# Surface energy, mean nearest-neighbour distance and ionisation energy calculated for films with (110) faces

Here the surface energy, mean nearest-neighbour distance and ionisation energy of 17 films with (110) faces are shown. Each value was calculated in VASP, with PBEsol as the method.

| crystal | crystal structure | film | surface energy (J/m²) | mean nearest-neighbour distance (Å) | ionisation energy (eV) |
|---|---|---|---|---|---|
| MgZnO2(110) | P4/mmm | 6.4 Å | 0.871 | 2.11 | 4.530 |
| InAlN2(110) | I-42d | 8.3 Å | 1.928 | 1.92 | 5.300 |
| AlCuTe2(110) | I-42d | 6.4 Å | 0.366 | 2.55 | 5.117 |
| BN(110) | zinc blende | 6.4 Å | 3.193 | 1.51 | 6.569 |
| BP(110) | zinc blende | 9.6 Å | 2.189 | 1.92 | 5.564 |
| ZnSnP2(110) | I-42d | 7.9 Å | 0.793 | 2.38 | 5.164 |
| HgS(110) | zinc blende | 4.2 Å | 0.184 | 2.46 | 5.533 |
| InAgSe2(110) | I-42d | 4.3 Å | 0.296 | 2.53 | 5.848 |
| MgCdSe2(110) | I-42d | 10.6 Å | 0.424 | 2.55 | 5.996 |
| InAs(110) | zinc blende | 4.4 Å | 0.456 | 2.59 | 5.108 |
| Ta2O5(110) | Cmmm | 11.1 Å | 0.696 | 1.91 | 6.548 |
| La2YCu3O6(110) | C2/m | 7.2 Å | 0.707 | 1.90 | 4.019 |
| LaSO(110) | Cmce | 8.0 Å | 0.969 | 2.19 | 3.649 |
| AgInTe2(110) | I-42d | 4.5 Å | 0.270 | 2.71 | 5.416 |
| MgSnAs2(110) | I-42d | 10.8 Å | 0.631 | 2.59 | 5.179 |
| HfSi2C3(110) | Cmc2_1 | 9.9 Å | 2.297 | 1.89 | 3.662 |
| CdTe(110) | zinc blende | 9.2 Å | 0.267 | 2.77 | 5.271 |

The mean nearest-neighbour distance ranges from 1.51 Å for BN(110) to 2.77 Å for CdTe(110). When the crystals are compared in pairs, the one with the larger mean nearest-neighbour distance usually has the lower surface energy. The trend does not hold everywhere. Compared with HgS(110), InAs(110) has a larger mean nearest-neighbour distance (2.59 Å against 2.46 Å), but its surface energy is higher (0.456 J/m² against 0.184 J/m²). A further exception is found for LaSO(110) and Ta2O5(110). The larger mean nearest-neighbour distance is held by LaSO(110) (2.19 Å against 1.91 Å), yet its surface energy is higher: 0.969 J/m² compared with 0.696 J/m² for Ta2O5(110). La2YCu3O6(110) and HfSi2C3(110) have nearly the same mean nearest-neighbour distance, 1.90 Å and 1.89 Å, but clearly different values of surface energy: 0.707 J/m² for La2YCu3O6(110) and 2.297 J/m² for HfSi2C3(110).